## Outward shift of the neighbours and defect formation energy of point defects in crystals that contain manganese, calculated values

The following table gives outward shift of the neighbours and defect formation energy for 7 point defects in crystals that contain manganese. The values were obtained from MACE-MPA-0 calculations performed with MACE 0.3.16.

| crystal | crystal structure | defect | mean outward shift of neighbours (Å) | defect formation energy (eV) |
|---|---|---|---|---|
| MnHg | CsCl type | Mn vacancy, cell of 31 atoms | -0.109 | -0.334 |
| MnFe7N2 | P4/mmm | N vacancy, cell of 39 atoms | -0.057 | 1.042 |
| Sc2MnSe4 | spinel | Sc vacancy, cell of 27 atoms | 0.012 | 5.653 |
| Mn2RuSi | F-43m | Ru-on-Si antisite, cell of 32 atoms | 0.062 | 2.268 |
| MnInCu4 | P6_3mc | Mn-on-In antisite, cell of 36 atoms | -0.052 | 0.771 |
| MnPd | CsCl type | Mn-on-Pd antisite, cell of 32 atoms | -0.022 | 1.978 |
| MnCoNi6 | P4/mmm | Ni vacancy (next to 4 Mn and 8 Ni), cell of 31 atoms | -0.026 | 1.525 |

- As a rule, though not without exception, the crystals with a higher defect formation energy also show a larger outward shift of the neighbours.
- The N vacancy in MnFe7N2 and the Mn-on-In antisite in MnInCu4 run against this tendency. The defect formation energy of the N vacancy in MnFe7N2 is higher (1.042 eV against 0.771 eV), yet its outward shift of the neighbours is smaller (-0.057 Å against -0.052 Å).
- The outward shift of the neighbours ranges from -0.109 Å for the Mn vacancy in MnHg to 0.062 Å for the Ru-on-Si antisite in Mn2RuSi.